**Results for films that contain cobalt (density of states near the Fermi level and net spin moment per atom)**

What follows are calculated density of states near the Fermi level and net spin moment per atom for 12 films that contain cobalt. I did the calculations in GPAW at the PBEsol level.

| crystal | crystal structure | film | DOS within 0.2 eV of the Fermi level (states/eV per atom) | net moment per atom (μB) |
|---|---|---|---|---|
| Ga3Co2Ir(110) | P4/mmm | 4.1 Å | 1.404 | 0.283 |
| CoNi2(0001) | CdI2 type | 18.0 Å | 1.224 | 1.017 |
| Co2Ir3(001) | – | 10 Å, Co at the surface | 1.309 | 0.825 |
| Co3CuPd2(100) | – | 8 Å, Cu at the surface | 1.073 | 1.030 |
| TiCoCu(001) | – | 9 Å, Co at the surface | 0.982 | 0.160 |
| MnCo2Si(110) | Heusler | 3.9 Å | 0.916 | 1.108 |
| Al2CoIr(110) | P4/mmm | 6.2 Å | 0.708 | 0.000 |
| HfCo(110) | CsCl type | 11.0 Å | 0.775 | 0.000 |
| CoNiPd(110) | I4mm | 9.2 Å | 1.229 | 0.976 |
| FeCo(100) | Cmmm | 8.3 Å | 1.025 | 2.207 |
| CoNiPd2(110) | Pmmm | 8.5 Å | 1.412 | 0.847 |
| Co2Sb(100) | P4/nmm | 3.7 Å | 1.096 | 0.889 |

I averaged the net spin moment per atom separately: 0.369 μB for the 3 crystals that contain iridium, and 0.915 μB for the rest. There is no pattern I can make out linking density of states near the Fermi level to net spin moment per atom for these crystals.